For 13 crystals that contain hafnium, the Poisson's ratio, formation energy, mean nearest-neighbour distance and Debye temperature were calculated with MACE-MPA-0 in MACE 0.3.16 and are given in the table.

<table>
<tr><th>crystal</th><th>structure</th><th>Poisson's ratio</th><th>formation energy (eV/atom)</th><th>mean nearest-neighbour distance (Å)</th><th>elastic Debye temperature (K)</th></tr>
<tr><td>HfTi2Pb3O9</td><td>Pmm2</td><td>0.3614</td><td>-2.5488</td><td>2.037</td><td>224.3</td></tr>
<tr><td>ZrHfZn</td><td>I4mm</td><td>0.3372</td><td>-0.1882</td><td>2.909</td><td>258.8</td></tr>
<tr><td>HfWSnC</td><td>R3m</td><td>0.3166</td><td>-0.3385</td><td>2.372</td><td>294.2</td></tr>
<tr><td>HfTiPb2O6</td><td>Fm-3m</td><td>0.3875</td><td>-2.5718</td><td>2.170</td><td>304.5</td></tr>
<tr><td>HfZn5Ni</td><td>P4/mmm</td><td>0.2980</td><td>-0.1947</td><td>2.569</td><td>307.1</td></tr>
<tr><td>HfTa2N3</td><td>P-3m1</td><td>0.4024</td><td>-1.2401</td><td>2.219</td><td>316.4</td></tr>
<tr><td>Hf2TiSi3O12</td><td>P2</td><td>0.3344</td><td>-3.1682</td><td>1.697</td><td>325.5</td></tr>
<tr><td>Ba2HfNbO6</td><td>Fm-3m</td><td>0.2788</td><td>-3.1939</td><td>2.258</td><td>448.8</td></tr>
<tr><td>ZrHf3AsC3</td><td>Pmmm</td><td>0.2353</td><td>-0.7954</td><td>2.348</td><td>463.8</td></tr>
<tr><td>HfNbC2</td><td>P-3m1</td><td>0.3006</td><td>-0.3276</td><td>2.318</td><td>481.6</td></tr>
<tr><td>Sr2HfTiO6</td><td>C2/m</td><td>0.2979</td><td>-3.4143</td><td>2.110</td><td>491.3</td></tr>
<tr><td>HfTa3C4</td><td>Pm-3m</td><td>0.2338</td><td>-0.7729</td><td>2.254</td><td>593.5</td></tr>
<tr><td>HfSi2GeO8</td><td>Pmmm</td><td>0.2506</td><td>-2.5950</td><td>1.852</td><td>729.0</td></tr>
</table>

Among these crystals, the Poisson's ratio is highest for HfTa2N3 (0.4024) and lowest for HfTa3C4 (0.2338). In general, the Debye temperature is lower where the Poisson's ratio is higher. An exception appears when HfTa2N3 is compared with ZrHfZn. With a Poisson's ratio of 0.4024 against 0.3372, HfTa2N3 has the higher Poisson's ratio, while its Debye temperature (316.4 K) is higher than that of ZrHfZn (258.8 K). For the 4 crystals that contain carbon, the mean Poisson's ratio is 0.2716, against 0.3276 for the rest.